# Computed band gaps for crystals that contain fluorine

Calculations with r2SCAN+D3(BJ)-ATM, carried out in the unnamed plane-wave code, provide the band gaps of the 6 crystals that contain fluorine listed below. The geometries were taken from an earlier relaxation with PBE+D3(BJ). Unlike the other columns, the mean atomic mass derives from the chemical formula alone.

| crystal | band gap (eV) | mean atomic mass (u) |
|---|---|---|
| AsPH8F2 (Cm) | 5.70 | 12.66 |
| AsH4F (P6_3mc) | 5.60 | 16.33 |
| As3PH16F4 (Cm) | 5.65 | 14.49 |
| AsP3H16F4 (Cm) | 5.78 | 10.83 |
| PH4F (P6_3mc) | 5.87 | 9.00 |
| ZnSnF6 (Pm) | 2.53 | 37.26 |

Of the crystals in the table, PH4F has the largest band gap, at 5.87 eV, and ZnSnF6 has the smallest, at 2.53 eV. In this table, sorting by mean atomic mass produces precisely the opposite order to sorting by band gap.

The calculations say nothing about whether these crystals can be made, and some of them have so far existed only on paper.